### Crystals of space group R3m and their calculated mean nearest-neighbour distance, density and minimum direct gap

The table below contains 7 crystals of space group R3m, together with their mean nearest-neighbour distance, density and minimum direct gap as calculated in SIESTA with optB88-vdW. The mean atomic mass follows from the chemical formula alone and is not a result of the calculations.

\begin{tabular}{lrrrr}
\hline
crystal & mean nearest-neighbour distance (Å) & mean atomic mass (u) & density (g/cm³) & minimum direct gap (eV) \\
\hline
InPO3 & 1.709 & 38.8 & 5.27 & 0.83 \\
LiAlO2 & 1.903 & 16.5 & 2.99 & 5.36 \\
LiScH2F2 & 2.073 & 15.3 & 2.39 & 3.13 \\
LiLaH2F2 & 2.092 & 31.0 & 4.16 & 2.74 \\
BaHfN2 & 2.147 & 86.0 & 7.18 & 2.32 \\
LiYH2F2 & 2.225 & 22.6 & 2.97 & 3.52 \\
GaInP2 & 2.454 & 61.6 & 4.24 & 0.38 \\
\hline
\end{tabular}

Crystals with a higher mean atomic mass tend to have a smaller minimum direct gap. The tendency does not hold for every pair. For LiAlO2, the mean atomic mass is higher than for LiScH2F2 (16.5 u and 15.3 u), but the minimum direct gap is larger (5.36 eV and 3.13 eV). For LiScH2F2 3.13 eV, LiYH2F2 3.52 eV, LiLaH2F2 2.74 eV, where one element is replaced by the next one down its group, the minimum direct gap does not follow a single direction.